### Computed band gaps of selected crystals of space group P3m1 that contain selenium

Listed below are the calculated band gaps of 8 crystals of space group P3m1 that contain selenium. The calculations were done with PW91 in FLEUR. The geometries entering these calculations come from a prior relaxation with PBEsol. No calculation is needed for the mean atomic mass, which follows from the formula.

<table>
<tr><th>crystal</th><th>band gap (eV)</th><th>mean atomic mass (u)</th></tr>
<tr><td>Mg2SeS</td><td>2.87</td><td>39.91</td></tr>
<tr><td>ZnCdTeSe</td><td>0.73</td><td>96.09</td></tr>
<tr><td>ZnCdSe2</td><td>0.72</td><td>83.93</td></tr>
<tr><td>ZnPbTeSe</td><td>0.55</td><td>119.79</td></tr>
<tr><td>CdHgTeSe</td><td>0.00</td><td>129.89</td></tr>
<tr><td>Hg2TeSe</td><td>0.00</td><td>151.94</td></tr>
<tr><td>ZnHgSe2</td><td>0.00</td><td>105.98</td></tr>
<tr><td>Zn4Hg2Te3Se3</td><td>0.00</td><td>106.87</td></tr>
</table>

In most cases, a higher mean atomic mass goes together with a smaller band gap. ZnPbTeSe is an exception to this trend: its mean atomic mass is higher than that of ZnHgSe2 (119.79 u against 105.98 u), yet its band gap is larger (0.55 eV against 0.00 eV). For the 4 crystals that contain mercury, the mean band gap comes to 0.00 eV. The other crystals give a mean of 1.22 eV.